Calculations with PET-OMat-S, performed in UPET, yield the Poisson's ratio, transverse speed of sound and longitudinal speed of sound of the 6 crystals of space group P3m1 listed below. Mean atomic masses are included for reference. They are fixed by the formula and are not calculated quantities.

```
crystal	Poisson's ratio	transverse speed of sound (km/s)	longitudinal speed of sound (km/s)	mean atomic mass (u)
Al4GaB7N12	0.236	6.69	11.380	18
V4WCN4	0.231	5.14	8.698	46
NbMoN2	0.248	4.75	8.204	54
Co3SiGe	0.348	2.83	5.862	56
AlAgS2	0.431	1.58	4.531	50
Ge15Pb	0.225	2.51	4.216	81
```

The transverse speed of sound and the longitudinal speed of sound tend to rise together across the table. Of Ge15Pb and AlAgS2, it is Ge15Pb that has the higher transverse speed of sound (2.51 km/s, against 1.58 km/s for AlAgS2). Its longitudinal speed of sound, however, is lower: 4.216 km/s against 4.531 km/s. Averaged over the 3 crystals that contain nitrogen, the transverse speed of sound is 5.53 km/s, compared with 2.31 km/s for the others. The highest transverse speed of sound in the table belongs to Al4GaB7N12, with 6.69 km/s, and the lowest to AlAgS2, with 1.58 km/s.